### Crystals of the CdI2 type, calculated maximum zone-centre phonon frequency without LO shift and lattice parameter c

The maximum zone-centre phonon frequency without LO shift and lattice parameter c given here for 10 crystals of the CdI2 type were calculated, with PET-OMat-S as the method and UPET as the code. No calculation was needed for the mean atomic mass, which is given by the formula.

```
crystal  mean atomic mass (u)  max. phonon at Γ, no LO shift (cm⁻¹)  c (Å)
Li2F                       11                                   493  5.058
Al2Ni                      38                                   364  6.074
SrSi2                      48                                   412  5.176
VFe2                       54                                   272  6.328
CoNi2                      59                                   270  6.090
CoCu2                      62                                   243  6.298
Co2Rh                      74                                   269  6.222
VTe2                      102                                   285  7.316
Ta2W                      182                                   154  2.862
TaRe2                     184                                   183  2.799
```

At the top of the range in maximum zone-centre phonon frequency without LO shift sits Li2F with 493 cm⁻¹, and at the bottom Ta2W with 154 cm⁻¹. In most cases, the crystal with the higher mean atomic mass has the lower maximum zone-centre phonon frequency without LO shift. An example that does not fit is VTe2, whose mean atomic mass (102 u) is higher than that of CoNi2 (59 u), although its maximum zone-centre phonon frequency without LO shift (285 cm⁻¹) is higher than that of CoNi2 (270 cm⁻¹).